Densities of states near the Fermi level for a set of crystals that contain germanium

For this exercise I calculated the densities of states near the Fermi level of 10 crystals that contain germanium with revTPSS, running VASP, and collected the results in the table below. For the structures themselves I relied on a prior relaxation with r2SCAN. Only the mean atomic mass is not a calculated result here. The formula determines it.

```
crystal            DOS within 0.2 eV of the Fermi level (states/eV per atom)  mean atomic mass (u)
GeC (rock salt)                                                        0.416                  42.3
Ni2SiGe (Pmc2_1)                                                       0.293                  54.5
Mg2Ge (P4/nmm)                                                         0.276                  40.4
HfWSiGe (P2_1/m)                                                       0.432                 115.8
SiGeC (P3m1)                                                           0.184                  37.6
ZrTa3Si3Ge (Pm)                                                        0.531                  98.9
SiGe4C5 (Cm)                                                           0.122                  37.9
TaGe2 (P6_222)                                                         0.380                 108.7
Si2GeC (Cm)                                                            0.117                  35.2
HfTiSiGe (P2_1/m)                                                      0.385                  81.8
```

Of all entries, ZrTa3Si3Ge has the highest density of states near the Fermi level, at 0.531 states/eV per atom, and Si2GeC the lowest, at 0.117 states/eV per atom. Crystals with a higher mean atomic mass mostly have a higher density of states near the Fermi level as well. Among the exceptions I count TaGe2 and GeC. Here the crystal with the higher mean atomic mass, TaGe2 (108.7 u against 42.3 u), has the lower density of states near the Fermi level (0.380 states/eV per atom against 0.416 states/eV per atom). A mean density of states near the Fermi level of 0.210 states/eV per atom holds for the 4 crystals that contain carbon, and one of 0.383 states/eV per atom for all others.